Transverse speed of sound and Young's modulus of crystals that contain iron

The table gives transverse speed of sound and Young's modulus for 17 crystals that contain iron, calculated with SevenNet-l3i5 in SevenNet. Mean atomic masses come from the formulas, not from the calculations.

```
crystal             structure  transverse speed of sound (km/s)  Young's modulus (GPa)  mean atomic mass (u)
Cr4FeCoB4                P4/m                              4.39                 345.07                    37
MnFe2NiB2                Cmm2                              3.67                 265.86                    41
Ba2NbFeO6              P4/mmm                              3.65                 205.91                    52
InFeO3                    R3c                              3.14                 162.57                    44
FeCo7                   P-6m2                              2.83                 177.99                    59
HfFeNiSi2                Cccm                              2.65                 162.45                    70
MnFe2Ni7Pd2              Pmm2                              2.60                 165.18                    66
LaFeS3       cubic perovskite                              2.30                  75.80                    58
Fe3Rh3SiGe2               P-6                              2.20                 113.70                    72
FeCoPt6                  P4mm                              2.19                 235.67                   161
FeCoSn2                P6/mmm                              2.16                 104.79                    88
Fe7Cu                   Fm-3m                              2.06                  90.62                    57
VFeIrGe                 F-43m                              2.05                 136.38                    93
FeRu5Sn6                 C2/m                              2.01                  99.46                   106
Fe9CoPt2                 C2/m                              1.88                 102.25                    79
Fe2BiP                  P-6m2                              1.81                  81.03                    88
FeRu2Pb               Heusler                              1.72                 102.40                   116
```

Broadly, Young's modulus rises with transverse speed of sound. LaFeS3 and VFeIrGe go against this tendency. The transverse speed of sound of LaFeS3 is 2.30 km/s and that of VFeIrGe is 2.05 km/s, but the Young's modulus of LaFeS3, 75.80 GPa, is lower than that of VFeIrGe, 136.38 GPa.

The tendency likewise fails for InFeO3 against FeCoPt6: a higher transverse speed of sound (3.14 km/s against 2.19 km/s) goes with a lower Young's modulus (162.57 GPa against 235.67 GPa). The Young's modulus is highest for Cr4FeCoB4 and lowest for LaFeS3. The transverse speed of sound hardly separates FeCoPt6 (2.19 km/s) from FeCoSn2 (2.16 km/s). Their Young's moduli, 235.67 GPa and 104.79 GPa, are clearly apart.